Crystals of space group P-4m2: elastic constant C13, bulk modulus and elastic constant C44

Values of elastic constant C13, bulk modulus and elastic constant C44 for 13 crystals of space group P-4m2 are given below. They were computed with SevenNet 0.13.0 using SevenNet-0. Calculations like these do not establish that every listed crystal can be made. Some are known only on paper.

| crystal | C13 (GPa) | bulk modulus (GPa) | C44 (GPa) |
|---|---|---|---|
| MgZnO2 | 107.1 | 121 | 69 |
| Zr2HfMoO8 | 71.1 | 171 | 13 |
| TiSiC2 | 160.2 | 190 | 75 |
| SiGe3 | 43.9 | 59 | 24 |
| Hg2SeS | 40.2 | 44 | 11 |
| Mn2NiCuBiSb | 74.9 | 89 | 21 |
| Hf3WO8 | 61.8 | 157 | 15 |
| Al2SbP | 56.7 | 68 | 30 |
| B2SbAs | 98.4 | 122 | 65 |
| Al2RuMo5 | 161.3 | 241 | 57 |
| ScGaCuC2 | 93.6 | 147 | 36 |
| LuTaS4 | 72.5 | 111 | 15 |
| CuBiTe2 | 37.2 | 40 | 3 |

The data show a general tendency for bulk modulus to increase as elastic constant C13 increases. One exception: elastic constant C13 is 107.1 GPa for MgZnO2 and 71.1 GPa for Zr2HfMoO8, while bulk modulus is 121 GPa for MgZnO2 and 171 GPa for Zr2HfMoO8, so the bulk modulus of MgZnO2 is lower despite its higher elastic constant C13. Another case: Mn2NiCuBiSb has a higher elastic constant C13 than Hf3WO8 (74.9 GPa vs. 61.8 GPa), while the bulk modulus of Mn2NiCuBiSb (89 GPa) is lower than that of Hf3WO8 (157 GPa). Of all entries, Al2RuMo5 has the highest bulk modulus, at 241 GPa, and CuBiTe2 the lowest, at 40 GPa.